Formation energy and maximum atomic spin moment for a set of crystals of space group R-3

For 9 crystals of space group R-3, we collect here the formation energy and maximum atomic spin moment as obtained from PBE+U calculations carried out in VASP.

```json
[
  {"crystal": "LuNi6AgO8", "formation energy (eV/atom)": -1.239, "max. spin moment of an atom (μB)": 1.8},
  {"crystal": "KCrSbO4", "formation energy (eV/atom)": -1.983, "max. spin moment of an atom (μB)": 2.9},
  {"crystal": "BaCr4O8", "formation energy (eV/atom)": -2.349, "max. spin moment of an atom (μB)": 3.0},
  {"crystal": "Mn8AgO13", "formation energy (eV/atom)": -1.789, "max. spin moment of an atom (μB)": 4.0},
  {"crystal": "MnCoO3", "formation energy (eV/atom)": -1.664, "max. spin moment of an atom (μB)": 3.1},
  {"crystal": "Ba2CoB6O12", "formation energy (eV/atom)": -2.878, "max. spin moment of an atom (μB)": 2.8},
  {"crystal": "K6V6NiO14", "formation energy (eV/atom)": -2.159, "max. spin moment of an atom (μB)": 1.8},
  {"crystal": "InCo8O13", "formation energy (eV/atom)": -1.161, "max. spin moment of an atom (μB)": 2.9},
  {"crystal": "ScCrB2O6", "formation energy (eV/atom)": -3.028, "max. spin moment of an atom (μB)": 3.0}
]
```

Of all entries, InCo8O13 shows the highest formation energy and ScCrB2O6 the lowest. Knowing the formation energy of a crystal in this set says little about its maximum atomic spin moment. For the 3 entries that contain chromium, the mean formation energy comes to -2.453 eV/atom. The other entries average -1.815 eV/atom.